Calculated values: electron affinity, ionisation energy and minimum direct gap of films that contain lithium

Listed here are 8 films that contain lithium together with their electron affinity, ionisation energy and minimum direct gap. All values were obtained from PBEsol calculations carried out in SIESTA 5.4.2.

```
crystal           crystal structure                     film  electron affinity (eV)  ionisation energy (eV)  minimum direct gap (eV)
CsLi2Cl3(110)                  Cmcm                   14.6 Å                   1.166                     6.7                     5.54
Li2O(311)                         –  14 Å, Li at the surface                   1.169                     4.2                     3.29
Li3PS4(100)                   I-42m                    5.5 Å                   2.764                     5.4                     2.68
Li9CuO5(311)                      –  14 Å, Cu at the surface                   1.046                     3.3                     2.43
Li4AgCl5(100)                I4/mmm                    5.6 Å                   2.799                     5.0                     2.24
LiGaO2(001)                I4_1/amd                    8.5 Å                   4.359                     5.6                     1.84
LiZnP(110)                        –   8 Å, Li at the surface                   2.580                     4.0                     1.66
Li2NbBiO6(11-20)                R-3                    5.2 Å                   5.552                     6.7                     1.17
```

Of the crystals listed, CsLi2Cl3(110) has the largest minimum direct gap, at 5.54 eV, and Li2NbBiO6(11-20) has the smallest, at 1.17 eV. Across the table, the electron affinity is usually smaller where the minimum direct gap is larger. Against this tendency, the electron affinity of Li2O(311) is larger than that of Li9CuO5(311), 1.169 eV as opposed to 1.046 eV, even though Li2O(311) has the larger minimum direct gap of the two (3.29 eV as opposed to 2.43 eV).